Calculated data: basal-plane product of resistivity and mean free path and maximum zone-centre phonon frequency without LO shift of 7 crystals that contain titanium. Method: PBE. Program: VASP 6.6.1.

```
crystal	structure	basal-plane product of resistivity and mean free path (×10⁻¹⁶ Ω m²)	max. phonon at Γ, no LO shift (cm⁻¹)
TiNiRuW	P4mm	8.6	264.19
Ti2O	CdI2 type	21.7	478.91
TiAl2Mo	P4/mmm	14.4	311.31
TiAl2W	P4/mmm	11.2	306.11
TiTaCoRu	P4mm	12.3	289.29
TiTaMo2	P4/mmm	5.0	271.78
TiAgRuW	P4mm	11.6	249.57
```

Ti2O has the highest maximum zone-centre phonon frequency without LO shift in the table, 478.91 cm⁻¹. TiAgRuW has the lowest maximum zone-centre phonon frequency without LO shift, 249.57 cm⁻¹. The basal-plane product of resistivity and mean free path follows the maximum zone-centre phonon frequency without LO shift in most cases. A higher maximum zone-centre phonon frequency without LO shift tends to mean a larger basal-plane product of resistivity and mean free path. Compare TiTaMo2 with TiAgRuW. TiTaMo2 has the higher maximum zone-centre phonon frequency without LO shift (271.78 cm⁻¹ against 249.57 cm⁻¹), but its basal-plane product of resistivity and mean free path is smaller (5.0 ×10⁻¹⁶ Ω m² against 11.6 ×10⁻¹⁶ Ω m²).